Results for films that contain arsenic: mean nearest-neighbour distance, ionisation energy and band gap

We report the mean nearest-neighbour distance, ionisation energy and band gap of 7 films that contain arsenic. All values were computed with PBEsol in VASP.

```
crystal           crystal structure                    film  mean nearest-neighbour distance (Å)  ionisation energy (eV)  band gap (eV)
InAs(10-10)                wurtzite                   7.5 Å                               2.5974                     4.9           0.81
Al5Sb3As2(100)                I-4m2                   8.5 Å                               2.5364                     4.9           0.65
Ga3As2N(11-20)                 P3m1                   3.7 Å                               2.1279                     5.5           2.07
AlAs(110)                         –  8 Å, As at the surface                               2.4377                     5.4           1.04
AlIn4Sb3As2(010)                 Cm                   8.9 Å                               2.6235                     4.8           0.87
Al2AsP(11-20)                  P3m1                  11.8 Å                               2.3689                     5.5           1.54
Al2In2AsN3(010)                  Cm                   8.8 Å                               2.0008                     5.0           0.58
```

A larger mean nearest-neighbour distance usually goes with a lower ionisation energy in this set. Al2AsP(11-20) and Al2In2AsN3(010) run against this trend. Al2AsP(11-20) has the larger mean nearest-neighbour distance (2.3689 Å against 2.0008 Å). Yet its ionisation energy is higher (5.5 eV against 5.0 eV).